Calculations with r2SCAN in the unnamed code were carried out for 9 point defects in crystals that contain cobalt. The table gives the resulting density of states near the Fermi level, distance to the site's neighbours and maximum atomic spin moment.

| crystal | crystal structure | defect | DOS within 0.4 eV of the Fermi level (states/eV per atom) | mean distance to neighbours (Å) | max. spin moment of an atom (μB) |
|---|---|---|---|---|---|
| TaCo2 | cubic Laves | Rh-doped, cell of 24 atoms | 1.018 | 2.462 | 1.594 |
| Co5Ni4 | I4/mmm | Fe-doped, cell of 27 atoms | 0.941 | 2.480 | 2.996 |
| Co | fcc | Ca-doped, cell of 27 atoms | 0.730 | 2.617 | 1.962 |
| Co3Mo | P6_3/mmc | W-doped, cell of 24 atoms | 0.692 | 2.532 | 0.831 |
| CoSi | CsCl type | In-doped, cell of 32 atoms | 0.508 | 2.609 | 0.915 |
| GaFeCo2 | Heusler | Al-doped, cell of 32 atoms | 0.457 | 2.451 | 2.971 |
| Fe2Co3Ge | P-3m1 | Ni-doped, cell of 36 atoms | 0.360 | 2.462 | 3.177 |
| Al3FeCo4 | Im-3m | Mo-doped, cell of 32 atoms | 0.329 | 2.468 | 2.905 |
| MnCo2Si | Heusler | As-doped, cell of 32 atoms | 0.291 | 2.440 | 3.224 |

In most cases, a crystal with a larger distance to the site's neighbours has a smaller maximum atomic spin moment. Comparing Fe-doped Co5Ni4 with Rh-doped TaCo2 gives a counterexample. The distance to the site's neighbours is larger for Fe-doped Co5Ni4 (2.480 Å against 2.462 Å), while the maximum atomic spin moment is larger (2.996 μB against 1.594 μB). Averaged over the 3 crystals that contain iron, the distance to the site's neighbours is 2.460 Å. For the others the average is 2.523 Å.